Here you will find 18 elemental crystals, each with its elastic constant C11, product of resistivity and mean free path and basal-plane Drude plasma energy as calculated in VASP at the PBEsol level.

```json
[
  {"crystal": "Ca (P6_3/mmc)", "C11 (GPa)": 31, "resistivity × mean free path (×10⁻¹⁶ Ω m²)": 21.882, "basal-plane Drude plasma energy (eV)": 2.5},
  {"crystal": "Sc (hcp)", "C11 (GPa)": 107, "resistivity × mean free path (×10⁻¹⁶ Ω m²)": 8.689, "basal-plane Drude plasma energy (eV)": 3.2},
  {"crystal": "Y (hcp)", "C11 (GPa)": 77, "resistivity × mean free path (×10⁻¹⁶ Ω m²)": 9.774, "basal-plane Drude plasma energy (eV)": 3.5},
  {"crystal": "Ti (hcp)", "C11 (GPa)": 178, "resistivity × mean free path (×10⁻¹⁶ Ω m²)": 11.359, "basal-plane Drude plasma energy (eV)": 3.9},
  {"crystal": "Zr (hcp)", "C11 (GPa)": 145, "resistivity × mean free path (×10⁻¹⁶ Ω m²)": 12.469, "basal-plane Drude plasma energy (eV)": 4.0},
  {"crystal": "K (hcp)", "C11 (GPa)": 6, "resistivity × mean free path (×10⁻¹⁶ Ω m²)": 21.721, "basal-plane Drude plasma energy (eV)": 4.2},
  {"crystal": "Co (hcp)", "C11 (GPa)": 412, "resistivity × mean free path (×10⁻¹⁶ Ω m²)": 6.030, "basal-plane Drude plasma energy (eV)": 6.1},
  {"crystal": "Li (R-3m)", "C11 (GPa)": 20, "resistivity × mean free path (×10⁻¹⁶ Ω m²)": 9.570, "basal-plane Drude plasma energy (eV)": 6.5},
  {"crystal": "Pd (hcp)", "C11 (GPa)": 279, "resistivity × mean free path (×10⁻¹⁶ Ω m²)": 4.087, "basal-plane Drude plasma energy (eV)": 6.6},
  {"crystal": "Fe (hcp)", "C11 (GPa)": 596, "resistivity × mean free path (×10⁻¹⁶ Ω m²)": 4.072, "basal-plane Drude plasma energy (eV)": 6.7},
  {"crystal": "Re (hcp)", "C11 (GPa)": 660, "resistivity × mean free path (×10⁻¹⁶ Ω m²)": 5.841, "basal-plane Drude plasma energy (eV)": 7.1},
  {"crystal": "Tc (hcp)", "C11 (GPa)": 535, "resistivity × mean free path (×10⁻¹⁶ Ω m²)": 4.781, "basal-plane Drude plasma energy (eV)": 7.7},
  {"crystal": "Ru (hcp)", "C11 (GPa)": 628, "resistivity × mean free path (×10⁻¹⁶ Ω m²)": 4.581, "basal-plane Drude plasma energy (eV)": 8.6},
  {"crystal": "Ir (hcp)", "C11 (GPa)": 665, "resistivity × mean free path (×10⁻¹⁶ Ω m²)": 3.856, "basal-plane Drude plasma energy (eV)": 8.6},
  {"crystal": "Au (P6_3/mmc)", "C11 (GPa)": 223, "resistivity × mean free path (×10⁻¹⁶ Ω m²)": 8.537, "basal-plane Drude plasma energy (eV)": 8.7},
  {"crystal": "Sn (I4_1/amd)", "C11 (GPa)": 64, "resistivity × mean free path (×10⁻¹⁶ Ω m²)": 8.257, "basal-plane Drude plasma energy (eV)": 9.4},
  {"crystal": "Si (I4_1/amd)", "C11 (GPa)": 170, "resistivity × mean free path (×10⁻¹⁶ Ω m²)": 6.109, "basal-plane Drude plasma energy (eV)": 10.6},
  {"crystal": "Al (I4/mmm)", "C11 (GPa)": 134, "resistivity × mean free path (×10⁻¹⁶ Ω m²)": 5.075, "basal-plane Drude plasma energy (eV)": 12.3}
]
```

Of all the crystals listed, Ir comes out with the highest elastic constant C11 (665 GPa), while K has the lowest (6 GPa). Crystals with a higher elastic constant C11 mostly have a smaller product of resistivity and mean free path. Ti and Sn go against this: Ti has an elastic constant C11 of 178 GPa and Sn one of 64 GPa, but the product of resistivity and mean free path is 11.359 ×10⁻¹⁶ Ω m² for Ti and 8.257 ×10⁻¹⁶ Ω m² for Sn, so that of Ti is larger.